**Maximum zone-centre phonon frequency without LO shift, minimum optical phonon frequency, formation energy and mean nearest-neighbour distance across crystals that contain indium, as calculated**

The maximum zone-centre phonon frequency without LO shift, minimum optical phonon frequency, formation energy and mean nearest-neighbour distance shown for these 7 crystals that contain indium are calculated values, obtained with PET-MAD-S 1.6 in UPET.

| crystal | structure | max. phonon at Γ, no LO shift (cm⁻¹) | min. optical phonon at Γ (cm⁻¹) | formation energy (eV/atom) | mean nearest-neighbour distance (Å) |
|---|---|---|---|---|---|
| AlGaIn2Se4 | I-42m | 380 | −37.60 | −0.6926 | 2.590 |
| KIn3Sb2Te2 | P-4m2 | 186 | 33.04 | −0.5148 | 2.902 |
| Al5Ga2InSb2As6 | Pm | 364 | 40.70 | −0.4386 | 2.493 |
| In2AsP | Pca2_1 | 313 | 54.14 | −0.2422 | 2.575 |
| AlIn | WC type | 220 | 58.93 | 0.2249 | 3.084 |
| InAgAu2 | F-43m | 122 | 77.57 | −0.0635 | 2.891 |
| Sc4InN5 | I4/m | 548 | 173.65 | −1.7605 | 2.215 |

Across the table, mean nearest-neighbour distances run from 2.215 Å for Sc4InN5 to 3.084 Å for AlIn. In most rows, mean nearest-neighbour distance and maximum zone-centre phonon frequency without LO shift pull in opposite directions: a larger mean nearest-neighbour distance usually comes with a lower maximum zone-centre phonon frequency without LO shift. AlIn and InAgAu2 do not fit the pattern. The mean nearest-neighbour distance of AlIn, 3.084 Å, is larger than that of InAgAu2, 2.891 Å, but its maximum zone-centre phonon frequency without LO shift is higher: 220 cm⁻¹ versus 122 cm⁻¹.

Where the table lists a frequency below zero, the frequency is in fact imaginary. The structure in this form is therefore not stable.